The table below lists the ionisation energy, electron affinity and minimum direct gap of 9 single layers, all calculated with PW91 in GPAW 26.7.0. The atoms sit where a prior relaxation with PBE placed them.

\begin{tabular}{lrrr}
\hline
crystal & ionisation energy (eV) & electron affinity (eV) & minimum direct gap (eV) \\
\hline
ZrSnS4 & 6.66 & 6.3 & 0.84 \\
Ge2BrN & 4.92 & 4.2 & 1.16 \\
GeBiSbS4 & 5.97 & 5.0 & 1.18 \\
TaReS4 & 5.62 & 4.5 & 1.53 \\
PtSnS4 & 6.19 & 4.9 & 1.72 \\
GeO & 5.25 & 3.2 & 2.02 \\
PbO & 4.35 & 1.8 & 2.50 \\
SnO & 5.19 & 2.1 & 3.06 \\
MgCdCl4 & 8.02 & 3.9 & 4.12 \\
\hline
\end{tabular}

Where the electron affinity is larger, the minimum direct gap is mostly smaller. The tendency has exceptions, among them PtSnS4 and Ge2BrN. Although the electron affinity of PtSnS4 is larger, at 4.9 eV against 4.2 eV, its minimum direct gap is larger: 1.72 eV against 1.16 eV.

A further case is MgCdCl4 set beside PbO. Here the larger electron affinity belongs to MgCdCl4, 3.9 eV against 1.8 eV, yet MgCdCl4 comes out with a minimum direct gap of 4.12 eV, which is larger than the 2.50 eV of PbO. The 3 crystals that contain oxygen have a mean electron affinity of 2.4 eV, the others one of 4.8 eV. ZrSnS4 tops the list for electron affinity with 6.3 eV, while PbO comes last with 1.8 eV.